**Elastic constant C13 and Young's modulus for a set of crystals that contain nickel**

This table collects calculated elastic constant C13 and Young's modulus for 9 crystals that contain nickel. The calculations were carried out in SevenNet with SevenNet-l3i5. It should be said that the mean atomic mass is taken from the formula and is not an output of the calculations.

```
crystal,structure,C13 (GPa),Young's modulus (GPa),mean atomic mass (u)
MnFe3CoNi3,P-4m2,77.08,155.56,57.19
CoNiCu,I4mm,160.84,208.48,60.39
Ba2CoNiTe4,P4mm,20.99,34.24,112.84
TiFeNi3Pd3,P-4m2,151.34,163.04,74.88
Sr2NiCuSb2,P-6m2,29.55,60.07,90.17
NiRuGe4,R-3m,111.80,22.00,75.05
AlNi7,I4/mmm,170.66,195.68,54.73
Ni9PdPt2,P4/mmm,166.06,187.13,85.40
ZnCdNiSn,P3m1,42.39,42.37,88.80
```

Of the crystals in the table, AlNi7 has the highest elastic constant C13 (170.66 GPa) and Ba2CoNiTe4 has the lowest elastic constant C13 (20.99 GPa). Crystals whose elastic constant C13 is higher mostly turn out to have a higher Young's modulus as well. One exception concerns NiRuGe4 and Sr2NiCuSb2. The elastic constant C13 is higher for NiRuGe4 (111.80 GPa) than for Sr2NiCuSb2 (29.55 GPa), while the Young's modulus of NiRuGe4, at 22.00 GPa, is lower than that of Sr2NiCuSb2, at 60.07 GPa.